### Volume per atom and density across crystals of space group P-3m1

The numbers in this table are calculated, not measured: volume per atom and density for 11 crystals of space group P-3m1, from PBE runs in the unnamed plane-wave code. The mean atomic mass doesn't depend on the calculations at all. It follows from the formula.

```
crystal  volume per atom (Å³)  density (g/cm³)  mean atomic mass (u)
Na3H2                   18.20              1.3                 14.20
ScAl5                   18.05              2.8                 29.98
Ca3Cl2                  36.88              1.7                 38.23
Si5As3                  24.48              3.1                 45.65
Na3Te2                  32.44              3.3                 64.83
Re2B3                   10.66             12.6                 80.97
Ag                      17.87             10.0                107.87
Pt3S2                   16.39             13.2                129.87
Ta3N                    14.94             15.5                139.21
W3Se2                   17.88             13.2                141.89
Ta2W                    17.96             16.8                181.91
```

Of all crystals in the table, Ca3Cl2 has the largest volume per atom (36.88 Å³) and Re2B3 the smallest volume per atom (10.66 Å³). Roughly speaking, density runs against volume per atom: a larger volume per atom mostly goes with a lower density. Compare Ta2W with Re2B3: volume per atom is 17.96 Å³ and 10.66 Å³, density is 16.8 g/cm³ and 12.6 g/cm³. So Ta2W has the larger volume per atom but the higher density. Ta2W ends up denser than Re2B3 even with more volume per atom. This is down to atomic mass, which averages 181.91 u for Ta2W and 80.97 u for Re2B3. With volume per atom values of 18.20 Å³ and 17.96 Å³, Na3H2 and Ta2W are almost level, yet their densities differ clearly (1.3 g/cm³ against 16.8 g/cm³).